**Mean nearest-neighbour distance, effective electron mass and effective hole mass across crystals that contain zirconium**

Below you'll find 8 crystals that contain zirconium with their mean nearest-neighbour distance, effective electron mass and effective hole mass. These are calculated values. The method was optB88-vdW, run in CP2K 2026.2. The mean atomic mass was not calculated. It is read off from the formula of each crystal.

| crystal | structure | mean nearest-neighbour distance (Å) | mean atomic mass (u) | electron mass (mₑ) | hole mass (mₑ) |
|---|---|---|---|---|---|
| ZrO2 | Pbcn | 2.049 | 41.07 | 1.6 | 2.10 |
| ZrTiPb2O6 | P4mm | 2.094 | 64.95 | 0.9 | 0.54 |
| Mg4ZrN4 | P-43m | 2.133 | 27.16 | 0.4 | 1.21 |
| Ba3Zr2O7 | I4/mmm | 2.286 | 58.87 | 0.5 | 1.37 |
| ZrNCl | R-3m | 2.346 | 46.89 | 0.8 | 0.92 |
| ZrIN | R-3m | 2.472 | 77.38 | 0.9 | 0.71 |
| Zr2PtSnS8 | C2/m | 2.492 | 62.73 | 0.6 | 0.56 |
| ZrHf2S6 | P-3m1 | 2.549 | 71.17 | 0.6 | 0.71 |

For effective hole mass, ZrO2 is at the top with 2.10 mₑ. ZrTiPb2O6 is at the bottom with 0.54 mₑ. Crystals with a higher mean atomic mass mostly have a smaller effective hole mass. It is a tendency, not a strict rule.

ZrIN is one case that doesn't fit. Its mean atomic mass of 77.38 u is higher than the 64.95 u of ZrTiPb2O6. Its effective hole mass of 0.71 mₑ is larger than the 0.54 mₑ of ZrTiPb2O6. Averaged over the 3 crystals that contain oxygen, the effective hole mass is 1.34 mₑ. For the rest it is 0.82 mₑ.